# Formation energy and maximum atomic spin moment for a set of crystals that contain cobalt

The table lists 8 crystals that contain cobalt with their formation energy and maximum atomic spin moment, all calculated with PBE+U in VASP 6.6.1.

```
crystal     structure  formation energy (eV/atom)  max. spin moment of an atom (μB)
Sr2CoSi2O7    P-42_1m                       −3.10                              2.71
VMn4CoO8          P-1                       −2.04                              4.57
Co2SO4F2         C2/c                       −1.84                              2.77
K2Co2Ag4O5     P2_1/c                       −0.81                              2.55
EuCo3Si2         Imma                       −0.47                              6.66
CoAg5O4        Pmn2_1                       −0.46                              2.91
Eu2Co12Si7        P-6                       −0.43                              6.64
EuZn4Co          Pmma                       −0.13                              6.73
```

In most cases a crystal whose maximum atomic spin moment is larger than another's also has a formation energy that is higher. This does not hold for VMn4CoO8 against K2Co2Ag4O5. With 4.57 μB its maximum atomic spin moment is larger than the 2.55 μB of K2Co2Ag4O5, but its formation energy is lower: −2.04 eV/atom compared with −0.81 eV/atom. The formation energy is highest for EuZn4Co (−0.13 eV/atom) and lowest for Sr2CoSi2O7 (−3.10 eV/atom).